## Density and mean nearest-neighbour distance of crystals that contain lead

The table below lists density and mean nearest-neighbour distance for 8 crystals that contain lead. These are calculated values, obtained with LDA using the unnamed code. The mean atomic mass column comes from the chemical formula alone, not from the calculations.

| crystal | structure | mean atomic mass (u) | density (g/cm³) | mean nearest-neighbour distance (Å) |
|---|---|---|---|---|
| ZrTi2Pb3O9 | Cm | 63.50 | 8.315 | 2.00 |
| CaZr2PbO6 | Pmm2 | 52.57 | 6.327 | 2.09 |
| PbO2 | rutile | 79.73 | 9.614 | 2.15 |
| VSnPbC | Pmm2 | 97.22 | 7.851 | 2.21 |
| MgZn3Pb2Se6 | P31m | 92.39 | 5.811 | 2.51 |
| CdPbSe2 | P4/mmm | 119.39 | 8.061 | 2.90 |
| GeSnPb2Se4 | P4/mmm | 115.20 | 7.446 | 2.95 |
| SiGe2SnPb8 | I4/mmm | 162.47 | 9.178 | 3.02 |

At the top end of the mean nearest-neighbour distance column sits SiGe2SnPb8 with 3.02 Å. At the bottom end sits ZrTi2Pb3O9 with 2.00 Å. The mean atomic mass and the mean nearest-neighbour distance broadly move together here. A higher mean atomic mass usually means a larger mean nearest-neighbour distance, though not in every case. ZrTi2Pb3O9 and CaZr2PbO6 are a case where the trend breaks. Although ZrTi2Pb3O9 has the higher mean atomic mass, at 63.50 u versus 52.57 u, its mean nearest-neighbour distance is smaller, at 2.00 Å versus 2.09 Å.